**Calculated net spin moment per atom and work function of sheets that contain tellurium**

GPAW calculations at the LDA level gave the net spin moment per atom and work function of 6 sheets that contain tellurium shown in the table. The geometries were taken from earlier relaxations with PBE+D3(BJ).

```
crystal,form,net moment per atom (μB),work function (eV)
NbFeTe3,2 layers,0.36,4.936
TiVTe4,2 layers,0.15,4.935
VTe2,single layer,0.09,4.732
HfVTe4,2 layers,0.20,5.078
FeTe,single layer,0.97,4.423
VRhGe2Te6,2 layers,0.20,4.962
```

FeTe has the largest net spin moment per atom (0.97 μB) and VTe2 the smallest (0.09 μB). The values show no clear connection between work function and net spin moment per atom.